These are calculated values, not measured ones: change in volume per atom, maximum gap near the Fermi level and distance to the site's neighbours for 9 point defects in crystals that contain aluminium, computed with LDA using GPAW 26.7.0.

| crystal | crystal structure | defect | change in volume (%) | max. gap near the Fermi level (eV) | mean distance to neighbours (Å) |
|---|---|---|---|---|---|
| CsAlO2 | Fd-3m | F-doped, cell of 32 atoms | 1.4 | 4.17 | 1.8641 |
| GaAlP2 | P3m1 | In-doped, cell of 36 atoms | 1.1 | 1.32 | 2.4867 |
| AlP | wurtzite | 12.5% Sn | 3.0 | 1.06 | 2.5328 |
| AlAgS2 | P3m1 | 12.5% Te | 5.9 | 1.06 | 2.5981 |
| Al2In2As3P | Fmm2 | 25% Hg | -0.3 | 0.60 | 2.5726 |
| AlGa3As2P2 | Pm | 16.7% Si, +1.6% biaxial strain in the (001) plane | -1.1 | 0.56 | 2.3350 |
| GaAlAs2 | Cm | 25% Si | -0.4 | 0.53 | 2.4049 |
| Al2Ru | Fddd | 25% Si | -1.7 | 0.48 | 2.6080 |
| Al2BiSb | P-4m2 | 12.5% Se | -1.1 | 0.42 | 2.5801 |

The maximum gap near the Fermi level ranges from 0.42 eV for Al2BiSb with 12.5% Se up to 4.17 eV for F-doped CsAlO2. There is a tendency for the maximum gap near the Fermi level to be larger where the change in volume per atom is larger. AlAgS2 with 12.5% Te has a larger change in volume per atom than F-doped CsAlO2 (5.9 % vs. 1.4 %), yet the maximum gap near the Fermi level of AlAgS2 with 12.5% Te is smaller: 1.06 eV vs. 4.17 eV.